# Crystals of three elements compared by volume per atom, maximum atomic spin moment and formation energy

The volume per atom, maximum atomic spin moment and formation energy of 14 crystals of three elements were calculated with VASP at the PBE level and are collected in the table. Note on the columns: the mean atomic mass is taken from the formula, not calculated.

```
crystal    structure  mean atomic mass (u)  volume per atom (Å³)  max. spin moment of an atom (μB)  formation energy (eV/atom)
CaNi2O4       I4_1/a                  31.6                 11.68                              0.71                      −1.388
Fe9Si4C2       I-42m                  42.6                 10.10                              0.00                      −0.081
Sr2Co5B4        Fmmm                  46.6                 12.21                              0.00                      −0.224
YCr9Si2     I4_1/amd                  51.1                 13.29                              0.00                      −0.013
MnFe2Ni3        P2/m                  57.1                 11.62                              3.27                      −0.034
Ti3GaNi12      P-6m2                  57.4                 11.59                              0.00                      −0.433
Ti4Cr2Ge5       Ibam                  59.9                 14.94                              0.61                      −0.478
ZrNbFe4        F-43m                  67.9                 13.76                              1.69                      −0.200
YCd2Ni9     P6_3/mmc                  70.2                 13.60                              0.40                      −0.164
MnCo2Sb      Heusler                  73.6                 13.62                              3.48                      −0.092
Fe7Re2Mo4       R-3m                  88.2                 12.74                              1.62                      −0.029
Y3Fe3Sb4        Fdd2                  92.1                 22.29                              2.03                      −0.458
Mn3Ir20B6      Fm-3m                 140.5                 12.91                              3.65                      −0.085
Lu6Co2Sn        Immm                 142.9                 23.37                              0.00                      −0.379
```

Lu6Co2Sn has the largest volume per atom in the table (23.37 Å³), and Fe9Si4C2 the smallest volume per atom (10.10 Å³). In most cases a crystal with a larger volume per atom also has a higher mean atomic mass. Compare Ti4Cr2Ge5 and Mn3Ir20B6: 14.94 Å³ against 12.91 Å³ for the volume per atom, but 59.9 u against 140.5 u for the mean atomic mass, so the mean atomic mass of Ti4Cr2Ge5 is lower despite its larger volume per atom. Sr2Co5B4 and Ti3GaNi12 go against the tendency too. Although the volume per atom of Sr2Co5B4 (12.21 Å³) is larger than that of Ti3GaNi12 (11.59 Å³), the mean atomic mass of Sr2Co5B4 (46.6 u) is lower than that of Ti3GaNi12 (57.4 u). Fe7Re2Mo4 and Mn3Ir20B6 are close in volume per atom, 12.74 Å³ against 12.91 Å³, but not in mean atomic mass, 88.2 u against 140.5 u.